The table lists the formation energy, reflectance at 589 nm and density of 13 crystals that contain magnesium, calculated with r2SCAN in VASP. The column for mean atomic mass is derived from the formula, not from the calculations.

| crystal | structure | formation energy (eV/atom) | mean atomic mass (u) | reflectance at 589 nm (%) | density (g/cm³) |
|---|---|---|---|---|---|
| Mg2Cu2AsP | P-6m2 | -0.40 | 46.93 | 46 | 4.8 |
| MgPb2SeS2 | I4/mmm | -0.92 | 96.97 | 35 | 6.5 |
| MgAs4 | P2_1/c | -0.31 | 64.80 | 39 | 4.6 |
| Mg3Cd5Si4 | P-43m | 0.04 | 62.28 | 53 | 4.8 |
| CsMg4AsN2 | P4/mmm | -0.57 | 41.63 | 20 | 3.4 |
| Mg4ZnCdO6 | P-3m1 | -2.46 | 30.92 | 10 | 5.1 |
| Mg2HgAs2 | P3m1 | -0.43 | 79.81 | 44 | 6.1 |
| Mg5HgO6 | P-6m2 | -2.41 | 34.84 | 9 | 4.7 |
| CaMg2BiN | P4/mmm | -0.82 | 62.34 | 36 | 5.4 |
| Mg2ZnAs2 | P3m1 | -0.61 | 52.77 | 37 | 4.4 |
| MgAs2P2 | P2_1/c | -0.32 | 47.22 | 34 | 3.6 |
| Mg2Zn3TeS4 | R3m | -1.05 | 50.06 | 18 | 3.7 |
| MgCd7Si4 | P-43m | 0.16 | 76.96 | 56 | 5.9 |

Crystals with a higher reflectance at 589 nm tend to have a higher formation energy as well. A departure from this pattern appears for Mg2ZnAs2 and MgAs2P2. The reflectance at 589 nm is higher for Mg2ZnAs2 (37 %) than for MgAs2P2 (34 %), yet the formation energy is lower for Mg2ZnAs2 (-0.61 eV/atom) than for MgAs2P2 (-0.32 eV/atom). A further exception is found for Mg2Cu2AsP relative to MgAs4. Its reflectance at 589 nm of 46 % is higher than the value of 39 % for MgAs4. Its formation energy, however, is lower, at -0.40 eV/atom compared with -0.31 eV/atom.

Calculations such as these cannot show whether every crystal in the set can be made. Some are known only on paper.